Calculations with CHGNet 0.3.0 in the chgnet package supply the mean nearest-neighbour distance and density of the 14 crystals of space group R3m shown below. The values of mean atomic mass are taken from the formula of each crystal and were not calculated.

| crystal | mean nearest-neighbour distance (Å) | mean atomic mass (u) | density (g/cm³) |
|---|---|---|---|
| Al3InSb4 | 2.7114 | 85.35 | 4.51 |
| In7Ni4Sb | 2.6532 | 96.69 | 8.04 |
| Li2Zn2AsP | 2.5046 | 41.76 | 4.12 |
| Al3InAs4 | 2.5005 | 61.93 | 4.13 |
| ZnSe | 2.4846 | 72.18 | 5.06 |
| Al3Ga4As6P | 2.4586 | 60.02 | 4.30 |
| Al3InP4 | 2.3982 | 39.96 | 3.02 |
| ZrTiPb2O6 | 2.0651 | 64.95 | 7.66 |
| MgCd2CoO4 | 2.0463 | 46.51 | 5.31 |
| GaInCuO4 | 1.9979 | 44.58 | 6.17 |
| InCuO3 | 1.9641 | 45.27 | 6.41 |
| MgAlGaO4 | 1.9428 | 26.43 | 4.14 |
| NbSi6C7 | 1.9011 | 24.68 | 3.73 |
| Sc2B3N5 | 1.6698 | 19.24 | 3.62 |

In general, a larger mean nearest-neighbour distance is accompanied by a higher mean atomic mass, though the relation is not strict. The tendency does not hold for Li2Zn2AsP and ZrTiPb2O6. With a mean nearest-neighbour distance of 2.5046 Å, Li2Zn2AsP lies above ZrTiPb2O6 at 2.0651 Å, yet the mean atomic mass of Li2Zn2AsP is lower, with 41.76 u against 64.95 u. In the series Al3InP4 2.3982 Å, Al3InAs4 2.5005 Å, Al3InSb4 2.7114 Å, only one element changes, descending one group of the periodic table, and the mean nearest-neighbour distance increases at each step. It should be borne in mind that such calculations do not establish whether all these crystals can be made. Some of them are purely hypothetical.